Results for films with (110) faces that contain arsenic: work function, band gap and mean nearest-neighbour distance

Calculations with PBEsol in VASP give the work function, band gap and mean nearest-neighbour distance of 7 films with (110) faces that contain arsenic. The table collects the results.

| crystal | crystal structure | film | work function (eV) | band gap (eV) | mean nearest-neighbour distance (Å) |
|---|---|---|---|---|---|
| Ga5As3N2(110) | – | 10 Å, N at the surface | 4.8 | 0.0 | 2.1830 |
| Al2SbAs(110) | – | 8 Å, As at the surface | 4.9 | 0.0 | 2.6073 |
| GeSn2As3(110) | – | 12 Å, Ge at the surface | 4.8 | 0.0 | 2.6866 |
| B7As5N2(110) | – | 12 Å, N at the surface | 4.8 | 0.0 | 1.8653 |
| BSi2As(110) | I-42d | 7.2 Å | 4.7 | 0.0 | 2.0442 |
| AlAs(110) | rock salt | 13.0 Å | 4.8 | 0.0 | 2.5698 |
| SnAs(110) | rock salt | 4.0 Å | 5.0 | 0.0 | 2.6989 |

Among these crystals, the mean nearest-neighbour distance of SnAs(110) is largest, namely 2.6989 Å. That of B7As5N2(110) is smallest, namely 1.8653 Å. Crystals with a larger mean nearest-neighbour distance tend to have a larger work function as well. The rule is not strict. GeSn2As3(110) is an exception. Its mean nearest-neighbour distance is larger than that of Al2SbAs(110) (2.6866 Å against 2.6073 Å). Yet its work function, 4.8 eV, is smaller than that of Al2SbAs(110), 4.9 eV.